Poisson's ratio and elastic constant C13 of crystals of three elements, calculated values

The following table holds 9 crystals of three elements together with their Poisson's ratio and elastic constant C13, all calculated by me with SevenNet-0 in SevenNet 0.13.0.

| crystal | Poisson's ratio | C13 (GPa) |
|---|---|---|
| Si4GeSn3 (R3) | 0.37 | 45.73 |
| Na6BiP (P-6m2) | 0.34 | 8.48 |
| ZnBeS2 (I-42d) | 0.28 | 58.25 |
| Cd2SnSe3 (P-3m1) | 0.33 | 43.90 |
| Sn2TeSe (R-3m) | 0.29 | 32.35 |
| In2AsP (P3m1) | 0.30 | 32.63 |
| TiSn3Te8 (R-3m) | 0.37 | 7.52 |
| ZnBeS2 (R-3m) | 0.30 | 34.13 |
| Ni2CuPt12 (I4/m) | 0.40 | 200.70 |

In this table Ni2CuPt12 has the highest Poisson's ratio, 0.40, and ZnBeS2 (I-42d) the lowest, 0.28. I looked for a connection between the Poisson's ratio and the elastic constant C13 but see none that is clear.